Set: 12 crystals that contain nitrogen. Quantities: minimum direct gap and volume per atom. Source: optB88-vdW calculations in CP2K. The column of mean atomic mass needs no calculation. The formula fixes it.

| crystal | structure | minimum direct gap (eV) | mean atomic mass (u) | volume per atom (Å³) |
|---|---|---|---|---|
| InAlN2 | P-4m2 | 1.05 | 42 | 13.131 |
| ScN | P6_3/mmc | 1.18 | 29 | 13.453 |
| HgPI2N | Amm2 | 1.25 | 100 | 33.080 |
| AgBiNF | P3m1 | 1.26 | 87 | 19.515 |
| Sc2AlN3 | Immm | 1.66 | 26 | 10.517 |
| ZrIN | R-3m | 1.83 | 77 | 21.678 |
| ZnCd2C3N6 | C2/m | 2.36 | 34 | 12.695 |
| GaAlN2 | P3m1 | 2.66 | 31 | 11.230 |
| GaBN2 | P3m1 | 3.12 | 27 | 8.874 |
| ScAlN2 | P3m1 | 3.15 | 25 | 12.452 |
| AlBN2 | P-4m2 | 3.30 | 16 | 8.162 |
| Li2CN2 | I4/mmm | 3.63 | 11 | 11.841 |

A higher mean atomic mass usually goes with a larger volume per atom in this table. Not all pairs follow the trend. GaBN2 has a higher mean atomic mass than Li2CN2 (27 u vs. 11 u). Its volume per atom is smaller, though: 8.874 Å³ vs. 11.841 Å³. Likewise, ZnCd2C3N6 does not follow the tendency when set against ScN. Its mean atomic mass is 34 u, while ScN has 29 u. So ZnCd2C3N6 has the higher mean atomic mass. Its volume per atom of 12.695 Å³ is still smaller than the 13.453 Å³ of ScN.